### Formation energies for a set of crystals of space group P-43n

We computed the formation energies of 6 crystals of space group P-43n with PBEsol in Quantum ESPRESSO. The values are listed below. The mean atomic mass is given for reference. It depends only on the formula and was not computed.

| crystal | formation energy (eV/atom) | mean atomic mass (u) |
|---|---|---|
| Ag3PO4 | -1.06 | 52.3 |
| Ag3SbO4 | -0.51 | 63.7 |
| Na3SbO4 | -1.55 | 31.8 |
| Au3SbO4 | -0.12 | 97.1 |
| K3SbO4 | -1.57 | 37.9 |
| Li3SbO4 | -1.72 | 25.8 |

Looking down the table, one sees that the formation energy mostly follows the mean atomic mass: crystals with a higher mean atomic mass usually have a higher formation energy. A comparison of K3SbO4 with Na3SbO4 runs against this tendency: K3SbO4 has a higher mean atomic mass (37.9 u against 31.8 u), and yet its formation energy, -1.57 eV/atom, is lower than the -1.55 eV/atom of Na3SbO4. At the two ends of the range in formation energy are Au3SbO4, with -0.12 eV/atom, and Li3SbO4, with -1.72 eV/atom. The formation energy goes up at some steps and down at others in the series Li3SbO4 -1.72 eV/atom, Na3SbO4 -1.55 eV/atom, K3SbO4 -1.57 eV/atom, in which one element moves down its group while the rest stays the same.